## Calculated density and elastic constant C12 of crystals that contain copper

In this exercise we examine 6 crystals that contain copper. The table reports their density and elastic constant C12, each calculated with BEEF-vdW as implemented in VASP.

```json
[
  {"crystal": "TaCuRu2", "structure": "Heusler", "density (g/cm³)": 12.677, "C12 (GPa)": 196},
  {"crystal": "CuInS2", "structure": "P-4m2", "density (g/cm³)": 4.512, "C12 (GPa)": 29},
  {"crystal": "TlCuS2", "structure": "P-4m2", "density (g/cm³)": 5.821, "C12 (GPa)": 26},
  {"crystal": "BaSrCu2S2F2", "structure": "P4mm", "density (g/cm³)": 5.032, "C12 (GPa)": 27},
  {"crystal": "Hf3CuN4", "structure": "Pm-3m", "density (g/cm³)": 11.966, "C12 (GPa)": 138},
  {"crystal": "CuPd2Ge", "structure": "Heusler", "density (g/cm³)": 9.876, "C12 (GPa)": 130}
]
```

- The elastic constant C12 is highest for TaCuRu2, which reaches 196 GPa, and lowest for TlCuS2, which has 26 GPa.
- On the whole, crystals with a higher density also have a higher elastic constant C12.
- One exception is TlCuS2. Its density of 5.821 g/cm³ exceeds the 4.512 g/cm³ of CuInS2, while its elastic constant C12, at 26 GPa, is lower than that of CuInS2, at 29 GPa.
- Grouping the table, we obtain a mean elastic constant C12 of 27 GPa for the 3 crystals that contain sulfur and of 155 GPa for all others.